Crystals that contain nickel: maximum zone-centre phonon frequency without LO shift, shear modulus, elastic constant C13 and elastic constant C33

The table lists the maximum zone-centre phonon frequency without LO shift, shear modulus, elastic constant C13 and elastic constant C33 of 12 crystals that contain nickel, calculated with PET-OMat-S in UPET.

| crystal | max. phonon at Γ, no LO shift (cm⁻¹) | shear modulus (GPa) | C13 (GPa) | C33 (GPa) |
|---|---|---|---|---|
| NiPt2Re (P4/mmm) | 183.08 | 77.9 | 240 | 379 |
| CoNiPt2 (I-4m2) | 199.67 | 78.3 | 149 | 276 |
| NiRu (P4/mmm) | 230.86 | 108.0 | 200 | 318 |
| NbNiGe (P6_3mc) | 261.41 | 77.8 | 119 | 226 |
| CoNi2Ru (R-3m) | 266.47 | 103.7 | 116 | 382 |
| Fe5Ni3Pt2 (P4/mmm) | 269.32 | 97.6 | 137 | 265 |
| Ni4HgGe (P-6m2) | 271.56 | 20.2 | 82 | 284 |
| InCo3NiCu3 (P-6m2) | 273.05 | 50.3 | 93 | 249 |
| Al4NiAg3 (R3) | 307.75 | 11.6 | 79 | 151 |
| BaZrNi10 (P6/mmm) | 341.71 | 57.3 | 93 | 253 |
| MgNi4S6 (R-3) | 380.41 | 29.8 | 79 | 161 |
| Co2Ni3Si10 (I4/mmm) | 390.61 | 49.9 | 124 | 192 |

NiRu has the highest shear modulus in the table, 108.0 GPa, and Al4NiAg3 has the lowest shear modulus, 11.6 GPa. Compared pair by pair, the crystal whose elastic constant C13 is higher usually has the higher shear modulus too. NiPt2Re and CoNi2Ru go against this tendency. NiPt2Re has the higher elastic constant C13 (240 GPa against 116 GPa), yet its shear modulus is lower: 77.9 GPa against 103.7 GPa. For the 3 entries that contain platinum, the mean shear modulus comes to 84.6 GPa. The other entries average 56.5 GPa.